For 7 films with (11-20) faces, ionisation energy and minimum direct gap were calculated with PBEsol in VASP, and the table gives the results.

```
crystal           crystal structure    film  ionisation energy (eV)  minimum direct gap (eV)
GaInN2(11-20)                   R3m   6.7 Å                    5.43                     1.05
ZrHgS3(11-20)                  R-3c   6.6 Å                    6.01                     0.72
ZnHgS2(11-20)                   R3m   4.0 Å                    5.88                     1.88
Ga4SbAsP2(11-20)                R3m   6.0 Å                    5.08                     0.29
GaInS3(11-20)                   R3c   9.5 Å                    6.45                     1.03
MgZnCdO3(11-20)                P3m1   8.3 Å                    5.62                     1.28
Cd2TeSe(11-20)                 P3m1  11.1 Å                    5.45                     1.27
```

At the ends of the minimum direct gap range stand Ga4SbAsP2(11-20), with 0.29 eV, and ZnHgS2(11-20), with 1.88 eV. In these data, minimum direct gap does not follow ionisation energy in any clear way. For the 3 crystals that contain gallium, the minimum direct gap averages 0.79 eV. The remaining crystals average 1.29 eV.